**Point defects in crystals that contain arsenic: defect formation energy and gap between filled and empty levels**

Entries: 8 point defects in crystals that contain arsenic. For each, defect formation energy and gap between filled and empty levels as calculated with r2SCAN (VASP).

| crystal | crystal structure | defect | defect formation energy (eV) | gap between filled and empty levels (eV) |
|---|---|---|---|---|
| Ga2In4As3P3 | Cm | P-on-Ga antisite (next to 1 As and 3 P), cell of 36 atoms | 2.632 | 0.11 |
| GaB2As2N | P3m1 | B-on-Ga antisite, cell of 54 atoms | 1.923 | 0.04 |
| Al5GaAs3P2N | Cm | Ga interstitial, cell of 37 atoms | 1.607 | 0.00 |
| AlAs | wurtzite | Li interstitial, cell of 49 atoms | 0.785 | 0.00 |
| In6As5P | Cm | P-on-As antisite (site 4 of 5), cell of 36 atoms | 0.074 | 0.23 |
| GaAlAs2 | Cm | Al-on-Ga antisite (site 1 of 2), cell of 32 atoms | -0.366 | 1.41 |
| Sr2As | I4/mmm | Sr vacancy (8-fold site), cell of 29 atoms | -1.966 | 0.00 |
| Al3SbAs2 | P3m1 | F interstitial, cell of 37 atoms | -2.917 | 0.00 |

No clear relation between gap between filled and empty levels and defect formation energy in this table. Reference for the defect energies is the pure elements, with which atoms are exchanged. All defects are neutral.